Calculated bulk modulus and elastic constant C33 of crystals of space group P3m1

This table summarises the bulk modulus and elastic constant C33 of 11 crystals of space group P3m1. Each value comes from a PET-OMat-S calculation run in UPET 0.3.1.

| crystal | bulk modulus (GPa) | C33 (GPa) |
|---|---|---|
| TaSi7C8 | 204.4 | 470 |
| TiWSiC3 | 191.0 | 382 |
| NiCu3Pt | 138.1 | 306 |
| TiCrSiC3 | 167.2 | 275 |
| HfWSi | 151.3 | 269 |
| ZnSnN2 | 123.9 | 216 |
| MgCoO2 | 119.8 | 147 |
| Cu6Te2SeS3 | 70.3 | 111 |
| InAu2PdSb | 78.5 | 98 |
| Cu2NCl | 59.5 | 80 |
| GeSnPb2 | 30.3 | 65 |

Of the crystals listed, TaSi7C8 has the highest elastic constant C33 (470 GPa) and GeSnPb2 the lowest (65 GPa). On the whole, the elastic constant C33 tends to rise with the bulk modulus. Compare TiCrSiC3 with NiCu3Pt: the former has the higher bulk modulus, at 167.2 GPa against 138.1 GPa, but its elastic constant C33 of 275 GPa is lower than the 306 GPa of NiCu3Pt. The 3 crystals that contain carbon have a mean elastic constant C33 of 376 GPa, compared with 162 GPa for the rest.